The density of states near the Fermi level and work function given here for 16 films with (010) faces are results of revPBE calculations carried out with SIESTA 5.4.2. The calculations were based on structures previously relaxed with PBEsol.

```
crystal         crystal structure    film  DOS within 0.2 eV of the Fermi level (states/eV per atom)  work function (eV)
Si4GeC3(010)                   Cm   4.8 Å                                                        0.3               4.804
Al2CoNi(010)               Pmc2_1   4.9 Å                                                        0.5               3.479
Ni2SiGe(010)               Pmc2_1  11.3 Å                                                        0.5               3.993
CoNiSiGe(010)              Pmc2_1   5.8 Å                                                        0.5               3.869
Ag2Te(010)                 P2_1/c   8.8 Å                                                        0.1               4.486
Nb2VWO8(010)                 Cmm2   3.4 Å                                                        0.3               4.581
Pt2SiGe(010)               P2_1/m   5.5 Å                                                        0.4               4.557
RhPbBi(010)                  Ima2   6.7 Å                                                        0.4               3.504
ZrHfTiN3(010)                Imm2   8.9 Å                                                        0.4               1.930
Hf3TiN2(010)                 Amm2   7.5 Å                                                        0.9               2.939
PtIrSiGe(010)              P2_1/m   5.4 Å                                                        0.5               4.437
ZrPtSi2(010)               Pmc2_1   6.9 Å                                                        0.7               2.273
Si4GeC(010)                  Imm2   3.7 Å                                                        0.4               4.529
PtGe2(010)                   Pnnm  12.4 Å                                                        0.4               4.337
TaWMo2Si8(010)               Cmm2   3.9 Å                                                        1.1               4.330
WP2(010)                   Cmc2_1  16.7 Å                                                        0.3               4.739
```

The largest work function in the table is found for Si4GeC3(010) (4.804 eV), the smallest for ZrHfTiN3(010) (1.930 eV). Crystals with a larger work function tend to have a lower density of states near the Fermi level.

This does not hold for TaWMo2Si8(010) and ZrHfTiN3(010). The work function of TaWMo2Si8(010) is larger, 4.330 eV against 1.930 eV, while its density of states near the Fermi level is higher, 1.1 states/eV per atom against 0.4 states/eV per atom. PtIrSiGe(010) and RhPbBi(010) also run counter to the tendency, since for PtIrSiGe(010) a larger work function (4.437 eV vs. 3.504 eV for RhPbBi(010)) is accompanied by a higher density of states near the Fermi level (0.5 states/eV per atom vs. 0.4 states/eV per atom for RhPbBi(010)). The work function of PtGe2(010) (4.337 eV) is close to that of TaWMo2Si8(010) (4.330 eV), while the density of states near the Fermi level differs markedly: 0.4 states/eV per atom against 1.1 states/eV per atom.